## Point defects in crystals that contain nickel: computed substitution energy and density of states near the Fermi level

For 15 point defects in crystals that contain nickel, the substitution energy and density of states near the Fermi level were computed with PBE in VASP. The table shows them.

| crystal | crystal structure | defect | substitution energy (eV) | DOS within 0.4 eV of the Fermi level (states/eV per atom) |
|---|---|---|---|---|
| AlNi | R-3m | Pt-doped, +1.6% biaxial strain in the (0001) plane, cell of 32 atoms | -0.893 | 0.5 |
| HfNi2 | cubic Laves | Pt-doped, cell of 24 atoms | -0.820 | 0.8 |
| CoNi3Si8 | P4/mmm | Fe-doped, cell of 48 atoms | -0.721 | 0.2 |
| YNi2 | cubic Laves | Rh-doped, cell of 24 atoms | -0.595 | 0.7 |
| NiPtSi2 | Pmn2_1 | Co-doped, cell of 32 atoms | -0.215 | 0.3 |
| Hf6NiSb2 | P-62m | Ge-doped, cell of 27 atoms | -0.180 | 0.7 |
| Al3CoNiPt | C2/m | Ir-doped, cell of 24 atoms | 0.109 | 0.5 |
| Fe3Co2Ni | P4/mmm | Cu-doped, cell of 24 atoms | 0.385 | 0.9 |
| Co2NiSi6 | P-3m1 | As-doped, cell of 36 atoms | 0.955 | 0.2 |
| Al2NiRu | P4/mmm | Cu-doped, cell of 32 atoms | 0.959 | 0.4 |
| Ni | fcc | Ag-doped, cell of 27 atoms | 1.158 | 1.5 |
| YNi5 | P6/mmm | Ca-doped, cell of 36 atoms | 1.283 | 1.1 |
| HfNi3 | P6_3/mmc | Sb-doped, cell of 24 atoms | 1.989 | 0.5 |
| FeNiB2 | Pmn2_1 | S-doped, cell of 32 atoms | 2.756 | 0.5 |
| CoNiSi4 | R-3m | Ag-doped, cell of 24 atoms | 3.828 | 0.3 |

Across these crystals, the density of states near the Fermi level says little about the substitution energy. The substitution energy ranges from -0.893 eV for Pt-doped AlNi to 3.828 eV for Ag-doped CoNiSi4. These are neutral defects. The reference for the exchanged atoms is the pure elements.